Maximum shift of a host atom, defect formation energy and outward shift of the neighbours across phosphorus vacancies

The table below collects the maximum shift of a host atom, defect formation energy and outward shift of the neighbours for 12 phosphorus vacancies, computed with PET-OMAD-S in UPET.

| crystal | crystal structure | defect | max. shift of a host atom (Å) | defect formation energy (eV) | mean outward shift of neighbours (Å) |
|---|---|---|---|---|---|
| TaNbP2 | Cm | P vacancy (site 2 of 6), cell of 35 atoms | 0.05 | 4.328 | −0.003 |
| Ta2Nb3P5 | P-6m2 | P vacancy (site 2 of 3), cell of 29 atoms | 0.03 | 4.284 | −0.020 |
| NbP | I4_1md | P vacancy, cell of 35 atoms | 0.04 | 4.169 | 0.007 |
| LaRu2P2 | I4/mmm | P vacancy, cell of 24 atoms | 0.05 | 3.827 | 0.023 |
| SrCuP | P6_3/mmc | P vacancy, cell of 23 atoms | 0.23 | 3.724 | 0.228 |
| Al4Sb2AsP | Pm | P vacancy, cell of 31 atoms | 0.92 | 3.415 | −0.085 |
| NiMoP | P-62m | P vacancy (3-fold site), cell of 26 atoms | 0.07 | 3.189 | 0.018 |
| CaZn2P2 | C2/m | P vacancy, +1.5% biaxial strain in the (10-10) plane, cell of 29 atoms | 0.34 | 2.649 | −0.149 |
| AlGaSbP | R3m | P vacancy, cell of 27 atoms | 2.11 | 2.583 | −0.514 |
| AlGa3P2N2 | P3m1 | P vacancy (next to 3 Al and 1 Ga), +2.4% biaxial strain in the (0001) plane, cell of 31 atoms | 0.21 | 2.234 | −0.106 |
| GaIn3Sb3P | Amm2 | P vacancy, cell of 31 atoms | 0.53 | 1.925 | −0.385 |
| Al2Ga3InP3N3 | P31m | P vacancy (next to 1 Al and 3 Ga), cell of 35 atoms | 0.45 | 0.941 | −0.116 |

On the whole, defect formation energy and maximum shift of a host atom pull in opposite directions, in the sense that crystals whose defect formation energy is higher mostly have a smaller maximum shift of a host atom. Take the P vacancy in Al4Sb2AsP and the P vacancy in AlGa3P2N2, though. The defect formation energy of the P vacancy in Al4Sb2AsP is higher, 3.415 eV to 2.234 eV, but its maximum shift of a host atom, at 0.92 Å, is larger than the 0.21 Å of the P vacancy in AlGa3P2N2. Averaging the maximum shift of a host atom over the 3 crystals that contain antimony gives 1.19 Å. Over the others it gives 0.16 Å.

Every defect is neutral. Its energy is for atoms exchanged with the pure elements.